Listed here are 16 crystals of space group I-4m2 with their volume per atom and density, calculated at the r2SCAN level using the unnamed code.

```
crystal	volume per atom (Å³)	density (g/cm³)
GeBi2Te4	33.6	7.065
In3Sb2As	32.9	5.573
GeSb2Te4	31.8	6.165
ScGeBiTe4	31.8	6.249
SnPb	30.1	9.003
Sc2GeTe4	29.2	5.472
In3SbP2	28.7	5.100
In3AsP2	26.6	5.000
GeSb2Se4	26.1	5.742
GeSb2S4	23.1	4.572
ZnBeTeSe	22.7	5.142
Li2InSbSe4	22.3	5.263
In3AsN2	19.2	6.445
Ga3AsN2	14.6	5.935
Al3AsN2	13.7	3.725
ReMoB2	10.1	12.434
```

Across this set, the volume per atom gives no reliable indication of the density. In a crystal, density follows from two quantities: the mean atomic mass and the volume per atom, the first divided by the second. With u and Å³ as units, multiplication by 1.6605 converts this to g/cm³. GeBi2Te4 has the largest volume per atom in the table, at 33.6 Å³, while ReMoB2 has the smallest, at 10.1 Å³.